## Results for point defects in crystals that contain rhodium: maximum shift of a host atom, outward shift of the neighbours and density of states near the Fermi level

The table lists maximum shift of a host atom, outward shift of the neighbours and density of states near the Fermi level for 10 point defects in crystals that contain rhodium, calculated with PBE in the unnamed code.

\begin{tabular}{lrrrrr}
\hline
crystal & crystal structure & defect & max. shift of a host atom (Å) & mean outward shift of neighbours (Å) & DOS within 0.4 eV of the Fermi level (states/eV per atom) \\
\hline
LiRh2Si2 & P4/mbm & Li-on-Si antisite, cell of 30 atoms & 0.2 & 0.01 & 0.3 \\
Li2Ga4PtRh & R-3m & Rh-on-Li antisite, cell of 32 atoms & 0.0 & -0.01 & 0.3 \\
LaLuRh6B4 & P6/mmm & B vacancy (site 2 of 2), cell of 35 atoms & 0.1 & 0.11 & 0.4 \\
LaRh3B2 & P6/mmm & La vacancy, cell of 35 atoms & 0.5 & -0.04 & 0.4 \\
RhIr3O8 & P2/m & Ir vacancy (site 1 of 2), cell of 23 atoms & 0.2 & 0.13 & 0.6 \\
RhRu3 & P-6m2 & Rh vacancy, cell of 35 atoms & 0.0 & -0.02 & 1.0 \\
CaRh2 & cubic Laves & Rh-on-Ca antisite, cell of 24 atoms & 0.1 & -0.10 & 1.1 \\
CoRh & WC type & Co vacancy, cell of 35 atoms & 0.0 & 0.00 & 1.2 \\
PtRh & P4/mmm & Pt-on-Rh antisite, cell of 32 atoms & 0.0 & 0.02 & 1.6 \\
Pd2Rh & CdI2 type & Rh-on-Pd antisite, cell of 27 atoms & 0.0 & -0.02 & 1.8 \\
\hline
\end{tabular}

In this table, outward shift of the neighbours and density of states near the Fermi level appear unrelated.